### Shear modulus, transverse speed of sound and maximum zone-centre phonon frequency without LO shift of crystals of two elements

With optB88-vdW in SIESTA 5.4.2, the shear modulus, transverse speed of sound and maximum zone-centre phonon frequency without LO shift were calculated for 10 crystals of two elements. The results are listed in the table.

```
crystal   structure  shear modulus (GPa)  transverse speed of sound (km/s)  max. phonon at Γ, no LO shift (cm⁻¹)
AlCo      CsCl type               104.20                              4.14                                   324
AlRu      CsCl type               101.81                              3.63                                   301
NbP          I4_1md               100.83                              3.99                                   382
ZrO2       P4_2/nmc                60.19                              3.19                                   633
IrPb         P6/mmm                42.89                              1.71                                   158
Al3Rh    Cu3Au type                38.59                              2.74                                   351
CdS        wurtzite                15.60                              1.84                                   290
NaBi         P4/mmm                14.94                              1.50                                   165
Na2Zn        I4/mcm                12.52                              2.26                                   276
Cu2O          Pn-3m                 3.85                              0.80                                   619
```

The shear modulus ranges from 3.85 GPa for Cu2O to 104.20 GPa for AlCo. When the crystals are compared, a higher transverse speed of sound is usually matched by a higher shear modulus. One exception is Na2Zn compared with IrPb: Na2Zn has the higher transverse speed of sound of the two (2.26 km/s against 1.71 km/s), yet its shear modulus is lower (12.52 GPa against 42.89 GPa). Averaged over the 3 crystals that contain aluminium, the shear modulus is 81.53 GPa. Averaged over the others, it is 35.83 GPa.